Calculations with PBE+D3(BJ), performed in the unnamed plane-wave code, provide the volume per atom, elastic constant C33 and shear modulus of the 7 crystals that contain vanadium shown below.

| crystal | volume per atom (Å³) | C33 (GPa) | shear modulus (GPa) |
|---|---|---|---|
| VSnSe4 (P-3m1) | 22.382 | 43 | 18.70 |
| VSnS4 (P-3m1) | 19.652 | 37 | 25.44 |
| V2Se3S (P-3m1) | 18.536 | 51 | 27.61 |
| V2Mo2O11 (R-3m) | 14.091 | 47 | 31.63 |
| VSe2 (CdI2 type) | 18.769 | 48 | 34.96 |
| VSeS (P3m1) | 17.386 | 53 | 38.87 |
| VS2 (CdI2 type) | 15.982 | 56 | 44.59 |

There is a general tendency for the elastic constant C33 to be higher when the shear modulus is higher. Against this tendency, the elastic constant C33 of VSnS4 is lower than that of VSnSe4, 37 GPa as opposed to 43 GPa, even though VSnS4 has the higher shear modulus of the two (25.44 GPa as opposed to 18.70 GPa). Of the crystals listed, VS2 has the highest elastic constant C33, at 56 GPa, and VSnS4 has the lowest, at 37 GPa.